The table lists 9 sheets that contain oxygen with their ionisation energy and electron affinity. All values were calculated with LDA in GPAW 26.7.0. All structures come from an earlier relaxation with PBE+D3(BJ).

| crystal | form | ionisation energy (eV) | electron affinity (eV) |
|---|---|---|---|
| Mg4H2O5 | single layer | 3.84 | 1.133 |
| CdPb3O4 | 2 layers | 4.25 | 2.961 |
| PbO | 4 layers | 4.93 | 3.168 |
| HfO2 | 2 layers | 8.41 | 3.873 |
| Hg2SiO4 | single layer | 6.80 | 4.005 |
| NbI2O | 2 layers | 5.27 | 4.670 |
| NbIBrO | 2 layers | 5.42 | 4.764 |
| CdMoTeO6 | 2 layers | 8.33 | 5.329 |
| Ti2CO2 | 3 layers | 6.98 | 6.160 |

The highest ionisation energy belongs to HfO2, at 8.41 eV. The lowest belongs to Mg4H2O5, at 3.84 eV. The ionisation energy and the electron affinity tend to rise together. A higher ionisation energy usually comes with a larger electron affinity. HfO2 and NbIBrO break the tendency. With 8.41 eV, HfO2 has a higher ionisation energy than NbIBrO, which has 5.42 eV. Yet the electron affinity of HfO2, 3.873 eV, is smaller than that of NbIBrO, 4.764 eV.